Computed density and mean nearest-neighbour distance, crystals that contain sulfur

The table below lists the density and mean nearest-neighbour distance of 13 crystals that contain sulfur, which I calculated with rev-vdW-DF2 in CP2K.

```
crystal   structure  density (g/cm³)  mean nearest-neighbour distance (Å)
Re3WTe7S         Pm            9.094                               2.6659
Re4Se5S3       P3m1            8.979                               2.4734
W2Se3S        P-3m1            8.734                               2.5086
TaS2            R3m            7.002                               2.4757
Mo4Te5S3       P3m1            6.815                               2.5965
NbS         WC type            6.585                               2.5333
ZrWSe2S2       P3m1            6.390                               2.5462
Hf2H4SeS     P4/mmm            5.316                               2.0645
Sn2SeS3          Pm            4.721                               2.6470
ZrSeS        P6_3mc            4.684                               2.6347
CdS          P6_3mc            4.584                               2.5707
TiSeS         P-6m2            4.295                               2.5118
LiBS2          P3m1            2.254                               1.9708
```

I see no clear relation between mean nearest-neighbour distance and density in this table. Re3WTe7S has the largest mean nearest-neighbour distance in the table, 2.6659 Å, and LiBS2 has the smallest mean nearest-neighbour distance, 1.9708 Å. For Re3WTe7S I get a mean nearest-neighbour distance of 2.6659 Å and for Sn2SeS3 one of 2.6470 Å, so nearly the same. Their densities, 9.094 g/cm³ and 4.721 g/cm³, are clearly apart.